# Films with (11-20) faces: maximum atomic spin moment, work function, mean nearest-neighbour distance and density of states near the Fermi level

This table holds the maximum atomic spin moment, work function, mean nearest-neighbour distance and density of states near the Fermi level of 9 films with (11-20) faces. The numbers come from PBE calculations run in the unnamed plane-wave code.

| crystal | crystal structure | film | max. spin moment of an atom (μB) | work function (eV) | mean nearest-neighbour distance (Å) | DOS within 0.2 eV of the Fermi level (states/eV per atom) |
|---|---|---|---|---|---|---|
| FeCuSeO(11-20) | P3m1 | 3.5 Å | 2.86 | 5.2 | 2.0052 | 1.0 |
| CoRh(11-20) | WC type | 4.0 Å | 2.05 | 4.5 | 2.4093 | 1.4 |
| Fe3Co2Ni(11-20) | P-3m1 | 8.0 Å | 2.97 | 4.8 | 2.4165 | 0.9 |
| FeCo(11-20) | R-3m | 7.6 Å | 2.93 | 4.1 | 2.4248 | 1.2 |
| Ni3Ir(11-20) | R-3m | 6.5 Å | 0.75 | 4.6 | 2.4253 | 1.8 |
| CoAg(11-20) | R-3m | 8.1 Å | 1.87 | 4.2 | 2.5071 | 1.1 |
| Co3Ag2Ru(11-20) | – | 8 Å, Ru at the surface | 1.97 | 4.2 | 2.5093 | 1.2 |
| CoPt(11-20) | R-3m | 6.8 Å | 2.03 | 4.8 | 2.5347 | 1.3 |
| CrNiTe2(11-20) | – | 8 Å, Te at the surface | 3.03 | 4.6 | 2.5880 | 0.8 |

Compare the maximum atomic spin moment and density of states near the Fermi level columns. Mostly, where the maximum atomic spin moment is larger, the density of states near the Fermi level is lower. The trend is not strict. For CoRh(11-20) the maximum atomic spin moment is 2.05 μB, for CoAg(11-20) it is 1.87 μB. So CoRh(11-20) has the larger maximum atomic spin moment. But the density of states near the Fermi level of CoRh(11-20) (1.4 states/eV per atom) is higher than that of CoAg(11-20) (1.1 states/eV per atom). The density of states near the Fermi level spans from 0.8 states/eV per atom for CrNiTe2(11-20) to 1.8 states/eV per atom for Ni3Ir(11-20).